# Calculated band gap, ionisation energy and surface energy of films that contain aluminium

The table below holds the band gap, ionisation energy and surface energy of 8 films that contain aluminium, obtained from PBEsol calculations performed in Quantum ESPRESSO 7.5.

```
crystal	crystal structure	film	band gap (eV)	ionisation energy (eV)	surface energy (J/m²)
Al2S3(0001)	R-3c	8.2 Å	2.349	7.021	0.14
Al5As4P(11-20)	R3m	8.0 Å	1.080	5.453	0.82
NbAlO4(010)	P2_12_12	9.9 Å	2.377	6.607	1.24
AlGaO3(001)	C2/m	22.2 Å	1.970	6.708	1.33
AlInO3(11-20)	R3m	6.5 Å	1.711	6.570	1.35
AlGa2N3(100)	Cmc2_1	14.2 Å	2.378	6.044	1.90
Y3AlN4(11-20)	R-3m	8.3 Å	0.516	2.981	2.10
AlBN2(010)	Cm	4.0 Å	1.048	4.838	2.79
```

Crystals with a higher ionisation energy tend to have a larger band gap as well. The trend does not hold for AlGaO3(001) and AlGa2N3(100). Although the ionisation energy of AlGaO3(001) is higher (6.708 eV versus 6.044 eV), its band gap, 1.970 eV, is smaller than that of AlGa2N3(100), 2.378 eV. AlGa2N3(100) has the largest band gap in the table at 2.378 eV, while Y3AlN4(11-20) has the smallest at 0.516 eV.